The following 6 crystals of space group R3m that contain iodine are listed with their density of states near the Fermi level, lattice parameter a and density, as calculated in SIESTA with LDA.

| crystal | DOS within 0.2 eV of the Fermi level (states/eV per atom) | a (Å) | density (g/cm³) |
|---|---|---|---|
| MoAsI | 0.3 | 3.3968 | 7.777 |
| ScAuIN | 0.0 | 3.5663 | 8.825 |
| InAuIN | 0.4 | 3.6544 | 9.202 |
| SnBi2P2I2 | 0.6 | 3.9460 | 7.188 |
| AuBiPI | 0.2 | 4.2014 | 8.821 |
| Hg2AsI | 0.1 | 4.4804 | 7.791 |

Sorting by density of states near the Fermi level gives no clear pattern in lattice parameter a. Lattice parameter a: maximum 4.4804 Å (Hg2AsI), minimum 3.3968 Å (MoAsI).

Volumes from LDA are usually slightly below measured values, which makes densities slightly too high.